## Formation energy, lattice parameter a and density for a set of crystals of space group I-4m2 that contain palladium

Below are formation energy, lattice parameter a and density of 13 crystals of space group I-4m2 that contain palladium, calculated with MACE-MPA-0 using MACE. Such calculations leave open whether all of these crystals can be made, since some exist only on paper.

```
crystal    formation energy (eV/atom)  a (Å)  density (g/cm³)
FePdB2                          -0.08   3.06              8.3
MnNi2Pd                         -0.09   3.69              9.1
FeCoPd2                          0.00   3.79              9.9
HfCoPdSi2                       -0.71   3.81              9.1
Ni3Pd3Sb2                       -0.24   3.96             10.3
Cu3Pd3Sb2                       -0.22   3.96             10.0
Pd3Pt3Sb2                       -0.31   4.06             14.0
Ag3Pd3Sb2                       -0.20   4.07             10.1
CaCoPdAs2                       -0.60   4.14              6.6
BaCoPdAs2                       -0.62   4.15              6.9
SmGa3Pd                         -0.69   4.17              8.2
SrFePdGe2                       -0.48   4.28              6.8
BaNiPdAs2                       -0.67   4.30              7.0
```

As a rule, the entries with a larger lattice parameter a are those with a lower formation energy. Compare SrFePdGe2 with HfCoPdSi2. SrFePdGe2 has the larger lattice parameter a, 4.28 Å against 3.81 Å, and still its formation energy of -0.48 eV/atom is higher than the -0.71 eV/atom of HfCoPdSi2. BaNiPdAs2 and FePdB2 mark the two ends of the range in lattice parameter a, with 4.30 Å and 3.06 Å.